Below are 7 lead-doped crystals. Their substitution energy and distance to the site's neighbours come from LDA calculations carried out in Quantum ESPRESSO.

\begin{tabular}{lrrrr}
\hline
crystal & crystal structure & defect & substitution energy (eV) & mean distance to neighbours (Å) \\
\hline
CuAuO & Cmme & Pb-doped, cell of 24 atoms & -0.8 & 2.3827 \\
Ta3Nb2 & C2/m & Pb-doped, cell of 25 atoms & 0.4 & 2.9260 \\
Al3InC3 & P-6m2 & Pb-doped, cell of 28 atoms & 0.6 & 2.1476 \\
GaIn2AsP2 & P3m1 & Pb-doped, cell of 24 atoms & 1.5 & 2.6988 \\
GaAl3As4 & R3m & Pb-doped, cell of 32 atoms & 2.1 & 2.6911 \\
YScN2 & P3m1 & Pb-doped, cell of 36 atoms & 6.1 & 2.4371 \\
ScAlN2 & R-3m & Pb-doped, +2\% biaxial strain in the (0001) plane, cell of 32 atoms & 8.0 & 2.2660 \\
\hline
\end{tabular}

The largest distance to the site's neighbours belongs to Pb-doped Ta3Nb2, at 2.9260 Å. The smallest belongs to Pb-doped Al3InC3, at 2.1476 Å. No clear link between distance to the site's neighbours and substitution energy can be seen in these values. Of the crystals listed, 3 contain aluminium. Their mean distance to the site's neighbours is 2.3682 Å, compared with 2.6111 Å for the others.

Defect energies are given for neutral defects, with atoms exchanged with the pure elements.